Calculations with PBE in CP2K provide the density, density of states near the Fermi level and mean nearest-neighbour distance of 12 crystals of two elements, which are given in the table below. The column with the mean atomic mass requires no calculation, since it is determined by the formula alone.

| crystal | density (g/cm³) | DOS within 0.2 eV of the Fermi level (states/eV per atom) | mean atomic mass (u) | mean nearest-neighbour distance (Å) |
|---|---|---|---|---|
| CuIr (P4/mmm) | 15.8 | 1.552 | 128 | 2.67 |
| LiAu4 (R-3m) | 15.4 | 0.282 | 159 | 2.79 |
| TaGe (rock salt) | 11.6 | 0.612 | 127 | 2.63 |
| HfAs (rock salt) | 10.6 | 0.461 | 127 | 2.71 |
| MnNi (P4/mmm) | 7.6 | 0.676 | 57 | 2.53 |
| MoC (zinc blende) | 6.9 | 0.640 | 54 | 2.04 |
| Al4Ru3 (Cm) | 6.5 | 0.561 | 59 | 2.53 |
| ScZn3 (P6_3/mmc) | 6.0 | 0.497 | 60 | 2.75 |
| ZrSi2 (Fddd) | 4.9 | 0.333 | 49 | 2.67 |
| AlGa (R-3m) | 4.6 | 0.411 | 48 | 2.86 |
| CaCd (CsCl type) | 4.3 | 0.674 | 76 | 3.36 |
| LaMg (CsCl type) | 4.2 | 1.079 | 82 | 3.47 |

Of the crystals listed, CuIr has the highest density of states near the Fermi level, 1.552 states/eV per atom, and LiAu4 the lowest, 0.282 states/eV per atom. The mean atomic mass does not follow the density of states near the Fermi level in any evident way here.